Minimum direct gaps in crystals that contain beryllium

For 7 crystals that contain beryllium, the table gives the minimum direct gaps as calculated with PBE in ABINIT. Before these calculations, we relax the crystal structures with PBEsol. Unlike the other columns, the mean atomic mass is not a calculated result but follows from the formula.

| crystal | structure | minimum direct gap (eV) | mean atomic mass (u) |
|---|---|---|---|
| ZnBe3O4 | Amm2 | 3.7 | 20 |
| Be5SeS4 | I-4m2 | 3.0 | 25 |
| Be4TeSe3 | P-43m | 2.0 | 50 |
| Zn3BeSeS3 | R3m | 1.9 | 48 |
| Zn3BeTe4 | R3m | 1.7 | 89 |
| BePb3SeS3 | R3m | 1.1 | 101 |
| BeCdTeSe | P3m1 | 0.5 | 82 |

The minimum direct gap ranges from 0.5 eV for BeCdTeSe to 3.7 eV for ZnBe3O4. Crystals with a larger minimum direct gap mostly have a lower mean atomic mass. Be4TeSe3 and Zn3BeSeS3 break the tendency. The minimum direct gap is larger for Be4TeSe3 (2.0 eV, against 1.9 eV), while the mean atomic mass is higher for Be4TeSe3 (50 u, against 48 u). The mean minimum direct gap comes to 1.4 eV for the 3 crystals that contain tellurium, against 2.4 eV for the rest.